**Crystals of space group Pmm2 that contain bromine: mean nearest-neighbour distance and lattice parameter c**

For 6 crystals of space group Pmm2 that contain bromine, the mean nearest-neighbour distance and lattice parameter c were computed at the vdW-DF-cx level in SIESTA 5.4.2 and are listed here. The mean atomic mass needed no calculation beyond the formula.

```
crystal,mean atomic mass (u),mean nearest-neighbour distance (Å),c (Å)
MnSnBr2O2,60.9,2.29,8.400
CuAuIBr,116.8,2.58,6.245
HfMnBr2O2,70.9,2.25,8.563
CdHgPBr,106.0,2.56,5.864
ZrMnBr2O2,56.3,2.27,8.556
TiMnBr2O2,49.1,2.17,8.542
```

The lattice parameter c was largest for HfMnBr2O2 (8.563 Å) and smallest for CdHgPBr (5.864 Å). As a tendency, a larger mean nearest-neighbour distance went with a smaller lattice parameter c in this table. Comparing CuAuIBr with CdHgPBr gave an exception. CuAuIBr had a larger mean nearest-neighbour distance, 2.58 Å against 2.56 Å, and still a lattice parameter c that was larger, 6.245 Å against 5.864 Å.